# Density, maximum zone-centre phonon frequency without LO shift and basal-plane lattice thermal conductivity at 300 K of crystals of space group I-4m2

This table gives density, maximum zone-centre phonon frequency without LO shift and basal-plane lattice thermal conductivity at 300 K for 6 crystals of space group I-4m2. Calculations done in VASP at the PBEsol level.

```
crystal     density (g/cm³)  max. phonon at Γ, no LO shift (cm⁻¹)  basal-plane lattice thermal conductivity at 300 K (W/(m K))
In2CuAsTe2            5.910                                 207.3                                                           10
Al2BN3                3.343                                 973.3                                                           67
B3SbP2                4.439                                 745.2                                                          205
Al2InAs3              4.436                                 366.9                                                           22
Sc2InN3               4.667                                 623.7                                                           52
Cd3TeS2               5.287                                 266.2                                                            5
```

Density runs from 3.343 g/cm³ for Al2BN3 up to 5.910 g/cm³ for In2CuAsTe2. Where the maximum zone-centre phonon frequency without LO shift is higher, the density is mostly lower. B3SbP2 is an exception with respect to Al2InAs3. Its maximum zone-centre phonon frequency without LO shift is higher (745.2 cm⁻¹ against 366.9 cm⁻¹), but its density is higher (4.439 g/cm³ against 4.436 g/cm³).